Calculated minimum direct gap and effective hole mass for crystals of three elements

These 8 crystals of three elements are listed with their minimum direct gap and effective hole mass, which we calculated with LDA in FLEUR. We used structures already relaxed with HSE06 and did not relax them again. Unlike the other columns, the mean atomic mass is fixed by the formula rather than calculated.

```
crystal	minimum direct gap (eV)	mean atomic mass (u)	hole mass (mₑ)
Ba3SnO4 (Amm2)	2.3	74.3	0.7
LaBiO4 (C2/c)	1.2	68.6	2.3
MgWN2 (P6_3/mmc)	1.7	59.0	0.4
Sr2MgS3 (P-3m1)	2.8	49.3	0.5
CaSiO3 (cubic perovskite)	5.0	23.2	0.9
Ba2MgS3 (P-3m1)	2.3	65.9	0.5
CaHfN2 (P4/nmm)	1.7	61.6	0.6
MgPb2S3 (P-3m1)	0.7	89.1	0.2
```

On the whole, the crystals with a larger minimum direct gap are the ones with a lower mean atomic mass. Compare Ba3SnO4 and MgWN2. The minimum direct gap of Ba3SnO4 is larger (2.3 eV against 1.7 eV), but its mean atomic mass is higher (74.3 u against 59.0 u).